# Results for crystals that contain selenium: density, band gap, volume per atom and effective hole mass

The table lists 6 crystals that contain selenium with their density, band gap, volume per atom and effective hole mass. All values were calculated with PBE+D3(BJ) in GPAW.

| crystal | density (g/cm³) | band gap (eV) | volume per atom (Å³) | hole mass (mₑ) |
|---|---|---|---|---|
| W3MoTe2Se4S2 (Pm) | 8.78 | 0.63 | 20.2 | 0.9 |
| WMoSe3S (Pmn2_1) | 7.93 | 0.77 | 19.2 | 0.8 |
| Al6Se5S (Cm) | 3.39 | 1.18 | 24.1 | 0.4 |
| ScInSe3 (P3m1) | 5.05 | 1.00 | 26.1 | 0.4 |
| Al2In2Se3S (P3m1) | 4.46 | 1.02 | 25.7 | 0.3 |
| Ga3InSe2S2 (Pm) | 4.65 | 0.99 | 24.4 | 0.3 |

An inverse trend is visible. Crystals with a larger band gap mostly show a lower density. Not every pair follows this. ScInSe3 has a band gap of 1.00 eV, and Ga3InSe2S2 one of 0.99 eV. The density of ScInSe3 is higher, however, at 5.05 g/cm³ compared with 4.65 g/cm³. The band gap spans a range from 0.63 eV for W3MoTe2Se4S2 to 1.18 eV for Al6Se5S.